## The band gap and volume per atom of crystals of space group P3m1 that contain nitrogen

The following table holds the band gap and volume per atom of 14 crystals of space group P3m1 that contain nitrogen. Each value was obtained from an MS2 calculation in VASP.

| crystal | band gap (eV) | volume per atom (Å³) |
|---|---|---|
| Ti2WCN2 | 0.0 | 9.83 |
| Ti2MoCN2 | 0.0 | 9.83 |
| Ti2NbCN2 | 0.0 | 10.08 |
| HfTaWN3 | 0.0 | 10.60 |
| ZrWMo4N6 | 0.0 | 10.28 |
| HfTaVN3 | 0.0 | 10.23 |
| HfTaNbN3 | 0.0 | 10.94 |
| MgGeN2 | 0.3 | 12.05 |
| ScIn3N4 | 0.5 | 15.36 |
| InAlN2 | 1.0 | 12.88 |
| ScInN2 | 1.4 | 15.05 |
| YAl2N3 | 2.4 | 12.72 |
| ScAl2N3 | 3.1 | 11.75 |
| ScAl3N4 | 3.2 | 11.37 |

As a rule, a larger volume per atom goes with a larger band gap, though the rule need not hold for every pair. One exception is ScIn3N4. Its volume per atom of 15.36 Å³ exceeds the 11.37 Å³ of ScAl3N4, but its band gap (0.5 eV) is smaller than that of ScAl3N4 (3.2 eV). InAlN2 and YAl2N3 match closely in volume per atom, at 12.88 Å³ and 12.72 Å³ respectively. Their band gaps, 1.0 eV and 2.4 eV, do not. For the 3 crystals that contain indium, the mean volume per atom is 14.43 Å³. It is 10.88 Å³ for all other crystals.